Table 1 lists the Poisson's ratio, elastic constant C33 and minimum optical phonon frequency of 9 crystals of three elements, calculated at the rVV10 level with VASP.

| crystal | Poisson's ratio | C33 (GPa) | min. optical phonon at Γ (cm⁻¹) |
|---|---|---|---|
| Mg3BN3 (P4/mmm) | 0.30 | 267.3 | 148 |
| Al2Cd2Se5 (P-3m1) | 0.31 | 58.0 | 33 |
| MgGa2Se4 (R-3m) | 0.30 | 55.2 | 35 |
| Ga2Te2Se (R-3m) | 0.39 | 51.6 | −85 |
| Hf3Te5Se (R3) | 0.23 | 38.0 | 53 |
| ScSiSe3 (P-31m) | 0.26 | 37.8 | 70 |
| ScSiTe3 (P-31m) | 0.26 | 34.2 | 54 |
| CdCoSe2 (P-4m2) | 0.33 | 25.1 | 42 |
| Pb3I5Br (P3m1) | 0.32 | 22.8 | 14 |

Across the table, Poisson's ratio and minimum optical phonon frequency broadly move in opposite directions. For Mg3BN3 and Hf3Te5Se, the trend does not hold: the Poisson's ratio is 0.30 for Mg3BN3 and 0.23 for Hf3Te5Se, whereas the minimum optical phonon frequency is 148 cm⁻¹ and 53 cm⁻¹, respectively, so the minimum optical phonon frequency of Mg3BN3 is higher. Nor does the tendency hold for CdCoSe2 and Al2Cd2Se5. Here the Poisson's ratio of CdCoSe2, 0.33, is higher than the 0.31 of Al2Cd2Se5, but the corresponding minimum optical phonon frequency values are 42 cm⁻¹ and 33 cm⁻¹, so the minimum optical phonon frequency of CdCoSe2 is higher. In the phonon frequencies listed in the table, negative values denote imaginary frequencies, which indicate that the structure is not stable in this form.